Density and lattice parameter a of crystals of space group P-6m2 that contain nitrogen

The density and lattice parameter a of 10 crystals of space group P-6m2 that contain nitrogen are given in the table. All of them were obtained from calculations with revTPSS in VASP 6.6.1.

| crystal | density (g/cm³) | a (Å) |
|---|---|---|
| AlGaPN | 3.84 | 3.7010 |
| AlGaSbN | 4.78 | 4.0908 |
| TaWN2 | 15.51 | 2.8951 |
| TaNbN2 | 11.59 | 2.9412 |
| TaNb2N3 | 10.32 | 2.9550 |
| TaMoN2 | 12.09 | 2.9035 |
| AlGaAsN | 4.64 | 3.8183 |
| TaVN2 | 11.07 | 2.8523 |
| ZrWN2 | 11.52 | 2.9577 |
| TiTaNbN3 | 9.72 | 2.9626 |

The lattice parameter a is largest for AlGaSbN (4.0908 Å) and smallest for TaVN2 (2.8523 Å). There is a tendency for a larger lattice parameter a to go with a lower density. It is a tendency, not a strict rule.

The tendency does not hold for AlGaSbN and AlGaPN. Although AlGaSbN has a larger lattice parameter a (4.0908 Å against 3.7010 Å), its density (4.78 g/cm³) is higher than that of AlGaPN (3.84 g/cm³). TaNbN2 and TaVN2 go against the trend as well. The lattice parameter a of TaNbN2 is larger (2.9412 Å compared with 2.8523 Å), but its density (11.59 g/cm³) is higher than that of TaVN2 (11.07 g/cm³). If you separate out the 3 crystals that contain gallium, their mean lattice parameter a is 3.8700 Å, compared with 2.9239 Å for the rest.